This table gives calculated values of mean nearest-neighbour distance and density for 16 crystals that contain nitrogen. The calculations were done with r2SCAN in GPAW 26.7.0.

```
crystal     structure  mean nearest-neighbour distance (Å)  density (g/cm³)
Zn2SiGeN4          Pc                                1.831              5.5
WN           wurtzite                                1.990             14.1
TiMoN2            P-6                                2.006              6.8
Ti2WMoCN         Imm2                                2.042              8.8
Ta5VN6          P-62m                                2.044             13.0
Ti8CN3           P2/m                                2.079              4.8
Ga2PN              Pm                                2.094              4.9
Al3InN4         Pm-3m                                2.127              5.4
Ge4P7N             R3                                2.133              4.3
ZrHf2MoN4        P4mm                                2.179             10.9
TaNbN2           Pmmn                                2.186             11.7
HfMo2N3         P-6m2                                2.208             10.7
Zr2TaNb2N5       Imm2                                2.212              9.2
YScIn2N4         P4mm                                2.266              6.8
Zr2SN2          P-3m1                                2.271              5.5
In2SbN           P3m1                                2.321              6.3
```

Knowing the density of a crystal in this table tells us little about its mean nearest-neighbour distance. Among the crystals in the table, 3 contain tantalum. Their mean density is 11.3 g/cm³, whereas the mean for the others is 7.3 g/cm³. The density ranges from 4.3 g/cm³ for Ge4P7N up to 14.1 g/cm³ for WN.